Computed density of states near the Fermi level, volume per atom and density of crystals of space group P3m1

We calculated the density of states near the Fermi level, volume per atom and density of 14 crystals of space group P3m1. The method was LDA, and the program was VASP. The results are in the table. We did not calculate the mean atomic mass. We read it off the chemical formula.

```
crystal,DOS within 0.2 eV of the Fermi level (states/eV per atom),volume per atom (Å³),mean atomic mass (u),density (g/cm³)
TiPdRuSi6,0.47,15.253,47.10,5.13
HfTiTaN3,0.37,10.210,74.89,12.18
AlB3PN3,0.10,8.200,16.55,3.35
Ni2AuPtSi2,0.36,13.458,94.27,11.63
Ga3InAsN3,0.12,14.506,55.12,6.31
Al3NiCu,0.19,13.606,40.64,4.96
Al5Ni2Cu2Pt,0.32,13.733,57.45,6.95
NiAuPdSn,0.48,17.229,120.20,11.58
LaMn2BiSb,0.68,24.422,115.91,7.88
GaSbP2,0.36,23.291,63.36,4.52
NbSiC2,0.27,12.031,36.25,5.00
HfTaVN3,0.56,9.939,75.40,12.60
TiMo3C4,0.48,11.421,47.97,6.97
Ta3VCN3,0.41,10.131,80.98,13.27
```

LaMn2BiSb had the highest density of states near the Fermi level in the table, 0.68 states/eV per atom. AlB3PN3 had the lowest, 0.10 states/eV per atom. A higher mean atomic mass generally went with a higher density of states near the Fermi level. This was a tendency, not a strict rule.

Compare Ni2AuPtSi2 with TiMo3C4. The mean atomic mass of Ni2AuPtSi2 was 94.27 u, that of TiMo3C4 was 47.97 u. The density of states near the Fermi level came to 0.36 states/eV per atom and 0.48 states/eV per atom. So the density of states near the Fermi level of Ni2AuPtSi2 was lower, against the tendency. Among the crystals that contain aluminium, 3 in all, the density of states near the Fermi level averaged 0.20 states/eV per atom. The remaining crystals averaged 0.41 states/eV per atom.